For 14 crystals of two elements, we calculated densities of states near the Fermi level with HLE17, using VASP 6.6.1. The results are given in the following table. These calculations start from structures that had previously been relaxed with PBEsol. The mean atomic mass listed in the table is not a calculated result. It follows directly from the chemical formula.

| crystal | mean atomic mass (u) | DOS within 0.2 eV of the Fermi level (states/eV per atom) |
|---|---|---|
| Mn4Al3 (I4/mmm) | 42.96 | 0.89 |
| VS2 (rutile) | 38.35 | 0.91 |
| Co8Pt (I4/mmm) | 74.06 | 0.78 |
| GaAs (NiAs type) | 72.32 | 0.44 |
| Mn3Ga4 (Immm) | 63.39 | 0.45 |
| Al3Fe4 (I4/mmm) | 43.48 | 0.42 |
| VO2 (rutile) | 27.65 | 0.44 |
| Mn3B4 (Immm) | 29.72 | 0.28 |
| Al3Co4 (I4/mmm) | 45.24 | 0.62 |
| Mn3N (P-6m2) | 44.71 | 0.83 |
| V3N (P-6m2) | 41.71 | 1.15 |
| Fe3N (P-6m2) | 45.39 | 0.99 |
| Al3Ni4 (I4/mmm) | 45.10 | 0.49 |
| Cd3N (P-6m2) | 87.81 | 0.53 |

The density of states near the Fermi level does not follow the mean atomic mass in any evident way for this set of crystals.